Calculated effective electron mass and effective hole mass of crystals that contain magnesium

Using GPAW with GLLB-SC, we calculated the effective electron mass and effective hole mass of 12 crystals that contain magnesium. Here are the numbers. Before these calculations, all structures were relaxed with PBEsol. We list the mean atomic mass for reference. It is taken from the formula rather than computed.

| crystal | structure | electron mass (mₑ) | mean atomic mass (u) | hole mass (mₑ) |
|---|---|---|---|---|
| MgCd2HgTe4 | Cm | 0.10 | 120 | 0.23 |
| CaMg2Sb2 | P-3m1 | 0.32 | 66 | 0.27 |
| MgZnTe2 | P6_3mc | 0.14 | 86 | 0.34 |
| MgZnSe2 | R3m | 0.16 | 62 | 0.39 |
| MgZnSeS | P3m1 | 0.18 | 50 | 0.40 |
| Mg5Cd3S8 | P-4 | 0.29 | 45 | 0.69 |
| Mg6P3Br2Cl | R32 | 0.34 | 36 | 0.79 |
| Ca2MgC3N6 | C2/m | 0.63 | 19 | 1.08 |
| MgZnO2 | Pm | 0.36 | 30 | 1.23 |
| Mg2SiGeN4 | Pc | 0.33 | 26 | 2.05 |
| Mg3CdO4 | Cm | 0.41 | 31 | 2.82 |
| MgRh2O4 | spinel | 0.76 | 42 | 2.83 |

On the whole, the effective hole mass goes up with the effective electron mass: where the effective electron mass is larger, the effective hole mass is mostly larger too. For CaMg2Sb2 against MgZnSe2 it works the other way: the larger effective electron mass belongs to CaMg2Sb2 (0.32 mₑ against 0.16 mₑ), but the effective hole mass of CaMg2Sb2 is smaller (0.27 mₑ against 0.39 mₑ). Likewise, Ca2MgC3N6 has a larger effective electron mass than Mg2SiGeN4 (0.63 mₑ vs. 0.33 mₑ) but an effective hole mass that is smaller (1.08 mₑ vs. 2.05 mₑ). The effective hole mass is largest for MgRh2O4 (2.83 mₑ) and smallest for MgCd2HgTe4 (0.23 mₑ).